**Calculated gap between filled and empty levels and change in volume per atom of cadmium-doped crystals**

Listed here are 7 cadmium-doped crystals with their gap between filled and empty levels and change in volume per atom, all calculated with PBEsol using SIESTA.

```
crystal     crystal structure                                                             defect  gap between filled and empty levels (eV)  change in volume (%)
Zn2SeS                    R3m                                         Cd-doped, cell of 28 atoms                                       1.6                  1.60
Zn4Te2SeS                P3m1                                         Cd-doped, cell of 32 atoms                                       0.5                  1.35
Li2S             antifluorite                                         Cd-doped, cell of 48 atoms                                       0.1                  2.74
AgCl                     R-3m  Cd-doped, −3% biaxial strain in the (111) plane, cell of 32 atoms                                       0.0                  1.14
GaInP2                   P3m1                                         Cd-doped, cell of 36 atoms                                       0.0                  0.75
Al2GaInSb4               P3m1                                         Cd-doped, cell of 32 atoms                                       0.0                 -0.66
ScInCu2O4                P2/m                                         Cd-doped, cell of 32 atoms                                       0.0                  0.22
```

At 2.74 %, the change in volume per atom of Cd-doped Li2S is the largest in the table. The change in volume per atom of Cd-doped Al2GaInSb4, at -0.66 %, is the smallest. There is a general tendency for a larger change in volume per atom to be accompanied by a larger gap between filled and empty levels. One departure from the tendency involves Cd-doped Li2S and Cd-doped Zn2SeS. Although Cd-doped Li2S has the larger change in volume per atom of the two, at 2.74 % against 1.60 %, its gap between filled and empty levels of 0.1 eV is smaller than the 1.6 eV of Cd-doped Zn2SeS. Taking the 3 crystals that contain indium separately gives a mean change in volume per atom of 0.10 %, while the remaining crystals average 1.71 %.